**Crystals of space group P3m1: elastic constant C12, lattice parameter a and elastic constant C33**

The table below gives the elastic constant C12, lattice parameter a and elastic constant C33 of 9 crystals of space group P3m1, calculated with GFN1-xTB in tblite. One column is not a result of the calculations at all: the mean atomic mass is given by the formula.

```
crystal	mean atomic mass (u)	C12 (GPa)	a (Å)	C33 (GPa)
NbW3SeS7	79	38	3.209	87
NbW3Se2S6	83	35	3.226	92
ZrW3Se5S3	94	43	3.359	78
Ga3InAsN3	55	55	3.593	148
Al3As2P	44	48	3.933	126
Si8Ge3Sn	47	50	4.037	145
Ga2InAsP2	65	46	4.059	131
AlGa5SbAs5	73	56	4.091	121
Si2Sn	58	43	4.107	135
```

If we sort the table by elastic constant C33, Ga3InAsN3 comes out on top with 148 GPa and ZrW3Se5S3 at the bottom with 78 GPa. In most cases, going to a crystal with a higher elastic constant C33 brings a lower mean atomic mass. The tendency does not hold everywhere. Take Ga3InAsN3 and Al3As2P: Ga3InAsN3 has the higher elastic constant C33, 148 GPa against 126 GPa, but its mean atomic mass of 55 u is higher than the 44 u of Al3As2P. It helps to group the crystals. Those that contain sulfur, 3 in all, have a mean elastic constant C33 of 86 GPa, while the others come to 134 GPa.